Calculated maximum gap near the Fermi level and maximum atomic spin moment for point defects in crystals that contain bromine

I calculated the maximum gap near the Fermi level and maximum atomic spin moment of 15 point defects in crystals that contain bromine with r2SCAN, using GPAW, and the table lists the results.

```
crystal      crystal structure                             defect  max. gap near the Fermi level (eV)  max. spin moment of an atom (μB)
CsK3IBr3                 Pm-3m       Cs vacancy, cell of 31 atoms                               4.753                              0.09
RbBr                 rock salt                            6.25% S                               3.852                              0.46
SrBrF                   P4/nmm         Te-doped, cell of 24 atoms                               4.169                              0.33
RbKIBr                  P4/mmm         Te-doped, cell of 32 atoms                               3.140                              0.36
K2BrCl                  P4/mmm       Cl vacancy, cell of 31 atoms                               3.987                              0.01
KBr                  CsCl type         Te-doped, cell of 32 atoms                               3.593                              0.33
ZnH8Br2N4                 C2/m         Si-doped, cell of 30 atoms                               2.209                              0.23
CdBr2                        –  In-doped, sheet, cell of 36 atoms                               2.270                              0.28
CaBr2                 P4_2/mnm  Cu interstitial, cell of 25 atoms                               1.424                              0.19
Cs2SnI4BrCl               I4mm  Cl interstitial, cell of 37 atoms                               0.900                              0.12
Mg2VBr6                  P-31m                           16.7% Se                               0.916                              2.20
Rb2TeBr6                 Fm-3m  Br interstitial, cell of 37 atoms                               0.439                              0.36
CsRbIBr                 P4/mmm          S-doped, cell of 32 atoms                               2.751                              0.46
RbVBr3                P6_3/mmc       Rb vacancy, cell of 29 atoms                               1.429                              2.44
BaBr2                     Pnma         Se-doped, cell of 24 atoms                               2.836                              0.36
```

No crystal here exceeds the maximum gap near the Fermi level of the Cs vacancy in CsK3IBr3, which is 4.753 eV, and none falls below that of the Br interstitial in Rb2TeBr6, which is 0.439 eV. I find no clear connection between maximum atomic spin moment and maximum gap near the Fermi level among these crystals. A mean maximum gap near the Fermi level of 3.868 eV for the 4 crystals that contain potassium stands against a mean of 2.109 eV for all others.